### Computed density and mean nearest-neighbour distance of crystals that contain tantalum

The table holds calculated density and mean nearest-neighbour distance. It covers 17 crystals that contain tantalum. The method is TPSS, and the program is VASP. The mean atomic mass is not a result of the calculations. It follows from the formula.

| crystal | structure | density (g/cm³) | mean atomic mass (u) | mean nearest-neighbour distance (Å) |
|---|---|---|---|---|
| TaNbS8 | P422 | 4.651 | 53.0 | 2.2659 |
| YScTaNbO8 | P2 | 5.984 | 44.6 | 1.9811 |
| TaSi2BiO8 | I-4m2 | 6.792 | 47.8 | 1.7431 |
| Ba2TaInO6 | P4/mmm | 7.579 | 66.6 | 2.1919 |
| Ba2TaBiO6 | Fm-3m | 7.853 | 76.1 | 2.2418 |
| Ta2Nb4AsP5 | Cm | 8.278 | 80.3 | 2.5393 |
| BaTaNO2 | P4/mmm | 8.673 | 72.9 | 2.2280 |
| TaNbVN3 | P3 | 9.241 | 61.1 | 2.0329 |
| ZrTaNb2N4 | P3m1 | 9.581 | 64.3 | 2.2231 |
| TaNb3 | Pm-3n | 10.286 | 114.9 | 2.7254 |
| TaVC2 | R-3m | 10.495 | 64.0 | 2.1454 |
| Ta3Nb2VN6 | P31m | 10.526 | 72.0 | 2.0514 |
| TaNbN2 | Imm2 | 11.371 | 75.5 | 2.2311 |
| TaFeSb | half-Heusler | 11.518 | 119.5 | 2.5606 |
| TaAs | I4_1md | 12.220 | 127.9 | 2.6117 |
| Ta2W3MoN6 | Amm2 | 14.386 | 91.1 | 2.2003 |
| Ta3Mo2 | Fmmm | 14.400 | 146.9 | 2.7384 |

The mean nearest-neighbour distance ranges from 1.7431 Å for TaSi2BiO8 to 2.7384 Å for Ta3Mo2. The mean nearest-neighbour distances mostly follow the mean atomic masses. A crystal with a higher mean atomic mass usually has a larger mean nearest-neighbour distance. Ta3Nb2VN6 and TaNbS8 are one exception to this. The mean atomic mass of Ta3Nb2VN6 is higher (72.0 u against 53.0 u). Its mean nearest-neighbour distance is smaller (2.0514 Å against 2.2659 Å). Not every crystal listed here is known to be synthesizable. Some are hypothetical.